**Computed electron affinity and band gap of single layers that contain bromine**

Each row of the table is one of 6 single layers that contain bromine, and the columns give the electron affinity and band gap. All values come from calculations with HSE06@PBE, run in GPAW. Structural relaxation was done beforehand with rev-vdW-DF2, and the values here were calculated on those structures.

<table>
<tr><th>crystal</th><th>electron affinity (eV)</th><th>band gap (eV)</th></tr>
<tr><td>PbBr2</td><td>3.954</td><td>3.66</td></tr>
<tr><td>Ge2PBr</td><td>3.999</td><td>1.73</td></tr>
<tr><td>Sn2AsBr</td><td>4.421</td><td>0.90</td></tr>
<tr><td>InBr</td><td>2.292</td><td>3.20</td></tr>
<tr><td>MoBr2O2</td><td>5.289</td><td>2.33</td></tr>
<tr><td>PbBrF</td><td>3.877</td><td>3.97</td></tr>
</table>

There is a tendency, with some exceptions, for the band gap to be smaller in crystals where the electron affinity is larger. Not every pair follows the trend. PbBr2, whose electron affinity is larger than that of InBr (3.954 eV versus 2.292 eV), has a band gap of 3.66 eV, which is larger than the 3.20 eV found for InBr. With an electron affinity of 3.954 eV for PbBr2 and 3.999 eV for Ge2PBr, the two are close in this respect. Their band gap, however, differs clearly, at 3.66 eV against 1.73 eV.